## Computed density of states near the Fermi level and Fermi velocity for elemental crystals

Below are 13 elemental crystals with their density of states near the Fermi level and Fermi velocity, each calculated with LDA using Elk. The geometries rest on a prior relaxation with PBE, a different method from the one used for the values.

| crystal | structure | DOS within 0.2 eV of the Fermi level (states/eV per atom) | mean Fermi velocity (×10⁵ m/s) |
|---|---|---|---|
| Ni | bcc | 1.9 | 2.41 |
| Ag | bcc | 0.3 | 13.62 |
| Ti | P6/mmm | 1.0 | 2.20 |
| Ca | I4/mmm | 1.5 | 2.94 |
| Mo | hcp | 1.3 | 5.09 |
| Ag | hcp | 0.3 | 13.14 |
| Te | Pmc2_1 | 0.6 | 11.08 |
| Hf | hcp | 0.8 | 3.43 |
| Na | I4/mmm | 0.5 | 10.73 |
| Rb | hcp | 0.9 | 6.99 |
| Cr | hcp | 1.6 | 3.15 |
| Ru | bcc | 2.0 | 3.64 |
| Sr | bcc | 1.2 | 2.73 |

- A higher Fermi velocity generally goes along with a lower density of states near the Fermi level in this table, although the trend is not strict.
- Ru runs against this trend. Its Fermi velocity is higher than that of Ti (3.64 ×10⁵ m/s against 2.20 ×10⁵ m/s), yet its density of states near the Fermi level is higher (2.0 states/eV per atom against 1.0 states/eV per atom).
- The Fermi velocity ranges from 2.20 ×10⁵ m/s for Ti to 13.62 ×10⁵ m/s for Ag (bcc).